The table below gives the Fermi velocity and volume per atom of 9 crystals of two elements, calculated with WC in ABINIT.

```
crystal	structure	mean Fermi velocity (×10⁵ m/s)	volume per atom (Å³)
NbAl3	I4/mmm	2.95	15.72
TiAl	P4/mmm	3.67	15.85
NbP	zinc blende	2.92	21.22
Pt2Si	I4/mmm	10.49	15.44
NbC	rock salt	8.13	11.06
TaP	rock salt	7.18	15.86
TaAl	Cmmm	5.67	16.44
AlAs	NiAs type	6.45	18.11
TiN	rock salt	7.29	9.33
```

The Fermi velocity and the volume per atom tend to move in opposite directions: crystals with a higher Fermi velocity mostly show a smaller volume per atom. This does not hold for AlAs and NbAl3. The Fermi velocity of AlAs is higher, at 6.45 ×10⁵ m/s against 2.95 ×10⁵ m/s, but its volume per atom is larger, at 18.11 Å³ against 15.72 Å³. Although the Fermi velocity of TaP and that of TiN are almost equal, at 7.18 ×10⁵ m/s and 7.29 ×10⁵ m/s, their volume per atom differs clearly: 15.86 Å³ against 9.33 Å³.